## Calculated change in volume per atom and distance to the site's neighbours of point defects in crystals that contain aluminium

For 12 point defects in crystals that contain aluminium, the table gives the change in volume per atom and distance to the site's neighbours. These are calculated values, obtained with PBE in VASP 6.6.1.

| crystal | crystal structure | defect | change in volume (%) | mean distance to neighbours (Å) |
|---|---|---|---|---|
| AlB3N4 | P-4m2 | 16.7% Hg | 16.7 | 2.0668 |
| ScAlO3 | R3c | 12.5% Pb | 6.7 | 2.2993 |
| AlTlAsP | P3m1 | 25% Sn | 2.1 | 2.8779 |
| Sc6AlInN8 | Pmmm | 12.5% C | 1.5 | 2.2710 |
| AlCuSn2O6 | R3 | Ga-doped, cell of 40 atoms | 1.2 | 2.0442 |
| ZnAlGaO4 | R3m | 6.25% N | 0.7 | 1.8274 |
| Al3CuAg2 | P3m1 | Ga-doped, cell of 24 atoms | 0.2 | 2.8631 |
| AlGa2As2N | Imm2 | Ge-doped, cell of 30 atoms | 0.2 | 2.4128 |
| Ti4AlN3 | P6_3/mmc | 25% Ge | -0.3 | 2.8732 |
| ScAlN2 | P3m1 | 16.7% Si | -0.4 | 1.8236 |
| AlIn5Sb6 | Cm | 10% Cd | -0.6 | 2.8241 |
| AlGa2P3 | C2/m | 8.33% C | -4.6 | 2.0065 |

In this table, the distance to the site's neighbours and the change in volume per atom show no clear relation to each other. AlB3N4 with 16.7% Hg and Ga-doped AlCuSn2O6 have nearly the same distance to the site's neighbours, 2.0668 Å and 2.0442 Å, but clearly different changes in volume per atom: 16.7 % and 1.2 %.